Covered here: 9 crystals of space group I-4m2, each with its formation energy and effective electron mass as calculated by PBEsol in GPAW.

\begin{tabular}{lrr}
\hline
crystal & formation energy (eV/atom) & electron mass (mₑ) \\
\hline
Hf2TiSiO8 & -3.2091 & 1.7 \\
HfGeO4 & -2.5385 & 0.5 \\
HfTiSiGeO8 & -2.4728 & 0.4 \\
BaSrCu4O4 & -1.3429 & 0.4 \\
CsKAgBiI2Br4 & -1.1397 & 0.3 \\
Al8Sb4AsP3 & -0.2741 & 0.2 \\
Al8Sb4As3P & -0.2554 & 0.1 \\
RbMg2AsSe & -0.7023 & 0.1 \\
Zn8Te4Se3S & -0.5220 & 0.1 \\
\hline
\end{tabular}

At −0.2554 eV/atom, the formation energy of Al8Sb4As3P is the highest listed. Hf2TiSiO8 sits at the other end with −3.2091 eV/atom. Formation energy and effective electron mass tend to move in opposite directions here: where the formation energy is higher, the effective electron mass is usually smaller. Al8Sb4AsP3 and RbMg2AsSe run against this tendency: Al8Sb4AsP3 has the higher formation energy of the two (−0.2741 eV/atom against −0.7023 eV/atom), yet its effective electron mass is larger (0.2 mₑ against 0.1 mₑ). The 3 crystals that contain hafnium have a mean formation energy of −2.7401 eV/atom, the others one of −0.7061 eV/atom.